## Effective hole mass, effective electron mass and band gap of crystals of space group C2 from calculation

Using GPAW 26.7.0 with PBEsol, the effective hole mass, effective electron mass and band gap were calculated for 9 crystals of space group C2, and the table below presents them side by side. Mean atomic mass is included for comparison, but it comes from the formula and not from the calculations.

```
crystal      hole mass (mₑ)  electron mass (mₑ)  band gap (eV)  mean atomic mass (u)
SiGe2SnO8              3.20                0.53            2.9                  35.0
Hf3Ge3N8               0.85                0.60            1.7                  61.8
Y4N3F3                 2.35                0.58            1.6                  45.5
Zr3Si3N8               1.40                0.65            1.5                  33.6
Li2In2Te3S             0.33                0.20            1.4                  82.3
Si3Sn3N8               1.44                0.25            1.2                  39.5
MgHgSnSe2S2            0.39                0.18            1.2                  80.8
SiSnSe4                0.94                0.36            0.9                  77.1
Zn2Sn2AsP3             0.14                0.05            0.6                  67.0
```

The two ends of the table in band gap are SiGe2SnO8, with 2.9 eV, and Zn2Sn2AsP3, with 0.6 eV, the former having the largest band gap and the latter the smallest band gap. On the whole, the effective electron mass and the band gap rise together: where the effective electron mass is larger, the band gap is mostly larger too, with some exceptions. A counterexample is provided by Zr3Si3N8, whose effective electron mass of 0.65 mₑ is larger than the 0.53 mₑ of SiGe2SnO8, while its band gap (1.5 eV) is nevertheless smaller than the 2.9 eV of SiGe2SnO8. Likewise, SiSnSe4 has a larger effective electron mass than Li2In2Te3S, at 0.36 mₑ compared with 0.20 mₑ, and yet the band gap of SiSnSe4 (0.9 eV) is smaller than that of Li2In2Te3S (1.4 eV).